Films that contain silicon: calculated density of states near the Fermi level and work function

Listed below are density of states near the Fermi level and work function for 8 films that contain silicon. None of the values is measured, since all come from PW91 calculations in SIESTA. The crystal structures were relaxed beforehand with PBE.

```json
[
  {"crystal": "PdPtSi(100)", "crystal structure": "I-4m2", "film": "10.2 Å", "DOS within 0.2 eV of the Fermi level (states/eV per atom)": 0.38, "work function (eV)": 5.0},
  {"crystal": "PdSi(100)", "crystal structure": "Pnma", "film": "5.6 Å", "DOS within 0.2 eV of the Fermi level (states/eV per atom)": 0.49, "work function (eV)": 4.9},
  {"crystal": "CoNi2Si6(100)", "crystal structure": "I4/mmm", "film": "5.7 Å", "DOS within 0.2 eV of the Fermi level (states/eV per atom)": 0.50, "work function (eV)": 4.9},
  {"crystal": "TiIrSi2(100)", "crystal structure": "Pmn2_1", "film": "5.9 Å", "DOS within 0.2 eV of the Fermi level (states/eV per atom)": 0.63, "work function (eV)": 4.5},
  {"crystal": "W3Si4Ge2(010)", "crystal structure": "C2/m", "film": "6.9 Å", "DOS within 0.2 eV of the Fermi level (states/eV per atom)": 0.65, "work function (eV)": 4.3},
  {"crystal": "TiSi(100)", "crystal structure": "–", "film": "7 Å, Ti at the surface", "DOS within 0.2 eV of the Fermi level (states/eV per atom)": 0.72, "work function (eV)": 3.6},
  {"crystal": "LaNiSi(110)", "crystal structure": "I4_1md", "film": "5.9 Å", "DOS within 0.2 eV of the Fermi level (states/eV per atom)": 0.84, "work function (eV)": 2.9},
  {"crystal": "TiNiSi(010)", "crystal structure": "Pnma", "film": "5.5 Å", "DOS within 0.2 eV of the Fermi level (states/eV per atom)": 1.23, "work function (eV)": 4.2}
]
```

Of the crystals listed, TiNiSi(010) has the highest density of states near the Fermi level, at 1.23 states/eV per atom. The lowest density of states near the Fermi level belongs to PdPtSi(100), at 0.38 states/eV per atom. Crystals with a larger work function tend to have a lower density of states near the Fermi level. A counterexample is found in TiNiSi(010) and TiSi(100). With 4.2 eV against 3.6 eV, TiNiSi(010) has the larger work function. With 1.23 states/eV per atom against 0.72 states/eV per atom, its density of states near the Fermi level is still higher than that of TiSi(100). A mean density of states near the Fermi level of 0.86 states/eV per atom is found for the 3 crystals that contain titanium. The other crystals give a mean of 0.57 states/eV per atom.